# Comparing minimum direct gap and volume per atom in crystals that contain calcium

We calculated the minimum direct gap and volume per atom of 10 crystals that contain calcium with vdW-DF2, using SIESTA. The results are shown in the table below. Unlike the other columns, the mean atomic mass needs no calculation of this kind. We can work it out from the formula alone.

| crystal | structure | mean atomic mass (u) | minimum direct gap (eV) | volume per atom (Å³) |
|---|---|---|---|---|
| CaWS4 | I4_1/a | 59 | 0.913 | 26.187 |
| Ca6Bi3Br2Cl | P31m | 89 | 1.008 | 38.731 |
| Ca6Sb3Br2Cl | P31m | 67 | 1.437 | 37.413 |
| Ca6As3Br2Cl | P31m | 55 | 1.782 | 32.891 |
| Ca6P3Br2Cl | P31m | 44 | 2.154 | 31.151 |
| Ca2NCl | R-3m | 32 | 2.513 | 20.079 |
| CaTe | zinc blende | 84 | 2.950 | 45.064 |
| CaZrO3 | Cm | 36 | 3.043 | 14.061 |
| CaClF | P4/nmm | 32 | 5.737 | 18.376 |
| RbKCa2F6 | Fm-3m | 32 | 6.042 | 18.451 |

The crystal with the largest volume per atom is CaTe (45.064 Å³), and the one with the smallest volume per atom is CaZrO3 (14.061 Å³). There is a tendency in the table: where the volume per atom is larger, the mean atomic mass is usually higher as well. It is a tendency, not a strict law, so some crystals may not follow it. We can see an exception when we compare Ca2NCl with CaZrO3. Ca2NCl has the larger volume per atom (20.079 Å³ against 14.061 Å³), and yet its mean atomic mass of 32 u is lower than the 36 u of CaZrO3.